# Band gap, ionisation energy and mean nearest-neighbour distance across films that contain arsenic

For 20 films that contain arsenic the table gives band gap, ionisation energy and mean nearest-neighbour distance, each value calculated at the PBE level with VASP 6.6.1.

```
crystal             crystal structure                    film  band gap (eV)  ionisation energy (eV)  mean nearest-neighbour distance (Å)
In2SbAs(11-20)                    R3m                   4.5 Å            1.2                     5.0                                2.686
LiCdAs(110)              half-Heusler                   4.5 Å            1.0                     4.3                                2.665
InAs(110)                 zinc blende                  13.1 Å            0.5                     4.8                                2.663
Cd2AsBr(11-20)                   P3m1                   9.0 Å            0.8                     5.1                                2.631
In2AsP(110)                         –   9 Å, P at the surface            0.8                     5.1                                2.599
In3AsP2(010)                     Imm2                  12.8 Å            0.7                     5.0                                2.580
In5AsP4(100)                     Imm2                   6.4 Å            0.7                     5.1                                2.571
GaIn2As3(100)                    Imm2                   6.4 Å            0.5                     4.9                                2.553
Ga4InSb2As3(010)                 Imm2                   8.5 Å            0.4                     4.5                                2.553
AlIn2As3(010)                      Cc                  12.8 Å            0.8                     5.0                                2.536
Al2SbAs(11-20)                   P3m1                   8.4 Å            1.3                     5.1                                2.511
Al4GaSb2As3(11-20)                R3m                   4.2 Å            1.6                     5.3                                2.472
Al2GaAs3(010)                    Imm2                  12.2 Å            1.1                     5.2                                2.468
AlInAsP(11-20)                    R3m                  10.3 Å            0.9                     5.2                                2.458
Cd2Si2SbAs3(11-20)                  –  8 Å, Sb at the surface            0.3                     4.7                                2.449
Al2AsP(010)                        Cm                  11.9 Å            1.1                     5.5                                2.387
CdSiAs2(11-20)                    R3m                   4.2 Å            1.0                     5.4                                2.386
Al4AsP3(11-20)                    R3m                   7.9 Å            1.3                     5.6                                2.361
AlInBAs3(11-20)                  P3m1                   3.9 Å            1.5                     5.4                                2.261
Mg2As2O7(110)                    C2/m                  10.3 Å            3.1                     7.6                                1.773
```

Of all the crystals here, the mean nearest-neighbour distance is largest for In2SbAs(11-20) (2.686 Å) and smallest for Mg2As2O7(110) (1.773 Å). Looking across the table, a larger mean nearest-neighbour distance tends to come with a lower ionisation energy. An exception is Cd2AsBr(11-20): its mean nearest-neighbour distance is larger than that of Cd2Si2SbAs3(11-20) (2.631 Å against 2.449 Å), yet its ionisation energy is higher (5.1 eV against 4.7 eV).